Tin-doped crystals and their calculated change in volume per atom and distance to the site's neighbours

The table lists the change in volume per atom and distance to the site's neighbours of 11 tin-doped crystals, calculated with SevenNet-0+D3(BJ) in SevenNet 0.13.0.

```
crystal     crystal structure                                                                defect  change in volume (%)  mean distance to neighbours (Å)
RbVF3        cubic perovskite                                            Sn-doped, cell of 40 atoms                 5.147                           2.2941
Ga2InP3                  P3m1                                            Sn-doped, cell of 24 atoms                 2.124                           2.5384
HfTi3O8                    P2                                            Sn-doped, cell of 24 atoms                 1.927                           2.0850
Al2Ga3As5                 R3m                                            Sn-doped, cell of 30 atoms                 1.394                           2.6322
GaAl3As4                P-4m2                                            Sn-doped, cell of 32 atoms                 1.262                           2.6154
K2Al2Sb2O7              P-3m1                                            Sn-doped, cell of 26 atoms                 1.151                           1.9938
Al2AsP                    R3m  Sn-doped, +1.2% biaxial strain in the (0001) plane, cell of 28 atoms                 0.863                           2.6046
Y2O3                     C2/m                                            Sn-doped, cell of 30 atoms                 0.493                           2.4610
ScInCu2O4               P-3m1    Sn-doped, −1% biaxial strain in the (0001) plane, cell of 32 atoms                -0.089                           2.0916
SbSI                     Pnma                                            Sn-doped, cell of 24 atoms                -0.133                           2.7456
AlGaIn2N4                 I-4                                            Sn-doped, cell of 32 atoms                -0.175                           2.1150
```

Sn-doped SbSI has the largest distance to the site's neighbours in the table (2.7456 Å), and Sn-doped K2Al2Sb2O7 the smallest distance to the site's neighbours (1.9938 Å). Within the present data, the change in volume per atom gives no clear indication of the distance to the site's neighbours. Separating the 4 crystals that contain oxygen from the others gives mean distance to the site's neighbours values of 2.1578 Å and 2.5065 Å, respectively.